The Poisson's ratio and volume per atom listed here for 6 crystals of space group P2_1/m are calculated values (PET-OMat-S, UPET 0.3.1).

```
crystal	Poisson's ratio	volume per atom (Å³)
FeCoB2	0.280	7.85
Co2NiPd	0.303	12.06
Ni2SiGe	0.331	12.89
Pd2SiGe	0.346	15.89
Pt2SiGe	0.353	16.10
LuScBiP	0.355	23.88
```

LuScBiP has the highest Poisson's ratio in the table (0.355), and FeCoB2 has the lowest Poisson's ratio (0.280). Every crystal holds the same rank in volume per atom as in Poisson's ratio. The 3 crystals that contain germanium have a mean Poisson's ratio of 0.343, the others one of 0.313.